For this exercise we took 11 point defects in crystals that contain beryllium and calculated their distance to the site's neighbours and change in volume per atom with PBEsol, using VASP. The results are in the table.

```
crystal      crystal structure                      defect  mean distance to neighbours (Å)  change in volume (%)
Be4NiSi                  F-43m  Ge-doped, cell of 48 atoms                           2.5361                 0.955
BeAuSb                  P6_3mc  Hg-doped, cell of 24 atoms                           2.7572                 1.087
BeCdTeSe                  P3m1                      25% Sb                           2.3633                 1.829
Be4Te3Se                 P-43m  As-doped, cell of 32 atoms                           2.2202                -1.905
HfBe2                   P6/mmm  Li-doped, cell of 36 atoms                           2.2540                 1.123
BeCd3SeS3                  R3m  As-doped, cell of 32 atoms                           2.2406                -0.086
BeTeO4                     I-4  In-doped, cell of 30 atoms                           2.0549                 7.739
ZnBeSi2As4                 I-4  Hg-doped, cell of 32 atoms                           2.5547                 1.468
BeCdGe2P4                  I-4  Sn-doped, cell of 40 atoms                           2.5153                 1.158
BeO                   P4_2/mnm  Zn-doped, cell of 32 atoms                           1.8986                 4.030
Zn4Be2Se3S3                 Cm   P-doped, cell of 36 atoms                           2.2426                 0.130
```

Looking down the change in volume per atom column, we found the largest value for In-doped BeTeO4 (7.739 %) and the smallest for As-doped Be4Te3Se (-1.905 %). In this set of crystals, the distance to the site's neighbours told us little about the change in volume per atom. We saw no clear pattern between them.